The rows hold 8 crystals that contain oxygen. Their band gaps are calculated values, obtained with PBEsol in SIESTA. The geometries come from an earlier relaxation with r2SCAN. Unlike the other values, mean atomic mass is taken directly from the formula.

| crystal | structure | band gap (eV) | mean atomic mass (u) |
|---|---|---|---|
| Ba2ScZrO6 | Fm-3m | 0.0 | 51 |
| Ca2AgO3 | C2/m | 0.0 | 39 |
| Sr2TaRuO6 | P4/mmm | 0.0 | 55 |
| NbVO4 | P-42_1m | 0.0 | 35 |
| Zr4GeO10 | Immm | 1.2 | 40 |
| LaSO | Cmce | 1.4 | 62 |
| Hf2TiO6 | Immm | 1.7 | 56 |
| BaSrHf2O6 | P4/mmm | 3.5 | 68 |

Sort the rows by mean atomic mass, and the band gap mostly rises along with it. Sr2TaRuO6 and Zr4GeO10 go against this. Sr2TaRuO6 has the higher mean atomic mass (55 u against 40 u) but the smaller band gap (0.0 eV against 1.2 eV). Sr2TaRuO6 and Hf2TiO6 have nearly the same mean atomic mass, 55 u and 56 u. Their band gap differs clearly, 0.0 eV against 1.7 eV.

Some of these crystals exist only on paper. Calculations of this kind do not show which ones can be made.